## Densities of states near the Fermi level in crystals of space group P3m1, calculated values

The table lists the densities of states near the Fermi level of 10 crystals of space group P3m1, calculated with RPBE in GPAW 26.7.0. All structures come from an earlier relaxation with r2SCAN. Mean atomic masses come from the chemical formulas, not from the calculations.

```
crystal,mean atomic mass (u),DOS within 0.2 eV of the Fermi level (states/eV per atom)
Ga2PN,46,0.07
Si2Ge5Sn,67,0.07
SiGe5Sn2,79,0.09
GaInSbN,80,0.19
AlInSbN,69,0.21
WGeC2,70,0.23
WSiC2,59,0.26
SiSn2Pb5,163,0.27
Ta3VC2,103,0.33
TaWC2,97,0.61
```

In most cases, a crystal with a higher density of states near the Fermi level also has a higher mean atomic mass. Compared with SiGe5Sn2, WSiC2 has the higher density of states near the Fermi level (0.26 states/eV per atom against 0.09 states/eV per atom) and still the lower mean atomic mass (59 u against 79 u). A mean density of states near the Fermi level of 0.36 states/eV per atom holds for the 4 crystals that contain carbon, and one of 0.15 states/eV per atom for the others.